Single layers and their calculated band gap, ionisation energy and electron affinity

The table below lists the band gap, ionisation energy and electron affinity of 12 single layers, all of which were calculated with HSE06 in VASP. All calculations start from structures that had previously been relaxed with PBE+D3(BJ).

| crystal | band gap (eV) | ionisation energy (eV) | electron affinity (eV) |
|---|---|---|---|
| NaBH4O4 | 6.244 | 7.327 | 1.084 |
| MgZnCl4 | 6.148 | 8.904 | 2.756 |
| WMoSe4 | 2.077 | 5.596 | 3.519 |
| MgGeBr6 | 2.619 | 7.937 | 5.318 |
| GeAsSe | 2.777 | 6.243 | 3.466 |
| SbI3 | 2.774 | 6.555 | 3.781 |
| GaGeTe | 1.588 | 5.356 | 3.768 |
| MoTeSe | 1.853 | 5.354 | 3.501 |
| PtSnS4 | 2.147 | 6.758 | 4.610 |
| GaS | 3.362 | 6.864 | 3.502 |
| Sb2Te3 | 1.024 | 5.118 | 4.094 |
| PtS2 | 2.746 | 7.101 | 4.355 |

The table suggests that a higher ionisation energy goes, more often than not, with a larger band gap. The comparison between MgGeBr6 and GeAsSe runs the other way. Although the ionisation energy of MgGeBr6 is higher, at 7.937 eV against 6.243 eV, its band gap is smaller, at 2.619 eV against 2.777 eV. Taking the mean ionisation energy separately, we obtain 5.276 eV for the 3 crystals that contain tellurium and 7.032 eV for all others.